# A table of minimum optical phonon frequency and longitudinal speed of sound for crystals that contain aluminium

Calculations with PBEsol, carried out in the unnamed code, give the minimum optical phonon frequency and longitudinal speed of sound of the 9 crystals that contain aluminium listed below.

```json
[
  {"crystal": "AlN (NiAs type)", "min. optical phonon at Γ (cm⁻¹)": 198.28, "longitudinal speed of sound (km/s)": 11.18},
  {"crystal": "AlGa2AsN2 (Imm2)", "min. optical phonon at Γ (cm⁻¹)": 102.18, "longitudinal speed of sound (km/s)": 6.51},
  {"crystal": "Al2CoCu (Cmme)", "min. optical phonon at Γ (cm⁻¹)": 108.92, "longitudinal speed of sound (km/s)": 6.86},
  {"crystal": "Al5As2P3 (I-4m2)", "min. optical phonon at Γ (cm⁻¹)": 79.44, "longitudinal speed of sound (km/s)": 6.87},
  {"crystal": "Al3InSe4 (Pm-3m)", "min. optical phonon at Γ (cm⁻¹)": 57.16, "longitudinal speed of sound (km/s)": 4.31},
  {"crystal": "Al2CoAg (P4/mmm)", "min. optical phonon at Γ (cm⁻¹)": 89.82, "longitudinal speed of sound (km/s)": 5.69},
  {"crystal": "Al2In4AsP5 (Pmm2)", "min. optical phonon at Γ (cm⁻¹)": 46.65, "longitudinal speed of sound (km/s)": 5.24},
  {"crystal": "Al6Sb3As2P (P3m1)", "min. optical phonon at Γ (cm⁻¹)": 35.37, "longitudinal speed of sound (km/s)": 5.29},
  {"crystal": "NbAlCuRh (P4mm)", "min. optical phonon at Γ (cm⁻¹)": 147.13, "longitudinal speed of sound (km/s)": 6.07}
]
```

Among these crystals, the highest longitudinal speed of sound belongs to AlN (11.18 km/s) and the lowest longitudinal speed of sound to Al3InSe4 (4.31 km/s). In most cases, a crystal with a higher longitudinal speed of sound also has a higher minimum optical phonon frequency. Compared with NbAlCuRh, Al5As2P3 has the higher longitudinal speed of sound (6.87 km/s against 6.07 km/s). Even so, its minimum optical phonon frequency is lower: 79.44 cm⁻¹ against 147.13 cm⁻¹. Further, the minimum optical phonon frequency of Al6Sb3As2P (35.37 cm⁻¹) is lower than that of Al3InSe4 (57.16 cm⁻¹), even though Al6Sb3As2P has the higher longitudinal speed of sound of the two, with 5.29 km/s against 4.31 km/s. These calculations leave open whether each crystal can be made. Several may exist only on paper.